## Calculated density of states near the Fermi level, distance to the site's neighbours and change in volume per atom of point defects in crystals that contain calcium

The table below lists density of states near the Fermi level, distance to the site's neighbours and change in volume per atom for 12 point defects in crystals that contain calcium. All values were calculated at the PBEsol level with VASP.

```
crystal      crystal structure                      defect  DOS within 0.4 eV of the Fermi level (states/eV per atom)  mean distance to neighbours (Å)  change in volume (%)
Sr3Ca3Hg4                 Amm2                    12.5% Al                                                       0.88                            3.301                 0.026
CaNi2              cubic Laves                    6.25% Mn                                                       0.77                            2.482                 1.361
CaLaCd2                Heusler                    12.5% Sc                                                       0.76                            3.179                -1.261
CaScPt4                  F-43m  Na-doped, cell of 24 atoms                                                       0.66                            3.105                -0.531
CaNi4Si2Pb               P-6m2  Cu-doped, cell of 32 atoms                                                       0.58                            2.476                 0.425
CaPd2Si2                I4/mmm  Ge-doped, cell of 25 atoms                                                       0.51                            2.499                 0.764
CaN2                    I4/mmm   O-doped, cell of 24 atoms                                                       0.46                            1.480                 1.851
CaSi                      Cmcm   Y-doped, cell of 32 atoms                                                       0.45                            3.410                -0.753
CaNiGeH                 P4/nmm                      25% Ga                                                       0.38                            2.352                 0.018
Ca3Cu2Cl2O4             I4/mmm                       25% P                                                       0.33                            2.218                16.795
CaGaAgSb2                 P3m1  Lu-doped, cell of 30 atoms                                                       0.30                            3.408                -1.218
CaSi2                     R-3m  Ti-doped, cell of 24 atoms                                                       0.29                            2.822                -3.719
```

Ca3Cu2Cl2O4 with 25% P has the largest change in volume per atom in this set (16.795 %). The smallest value is that of Ti-doped CaSi2 (-3.719 %). There is a tendency for the distance to the site's neighbours to be smaller in crystals whose change in volume per atom is larger, with some exceptions. The tendency does not hold for Sr3Ca3Hg4 with 12.5% Al compared with Ti-doped CaSi2. With a larger change in volume per atom (0.026 %, against -3.719 % for Ti-doped CaSi2), Sr3Ca3Hg4 with 12.5% Al has a larger distance to the site's neighbours, 3.301 Å against 2.822 Å. One more exception is given by Ge-doped CaPd2Si2 and CaNiGeH with 25% Ga. Although the change in volume per atom of Ge-doped CaPd2Si2 is larger (0.764 % compared with 0.018 %), the distance to the site's neighbours of Ge-doped CaPd2Si2 is larger (2.499 Å compared with 2.352 Å).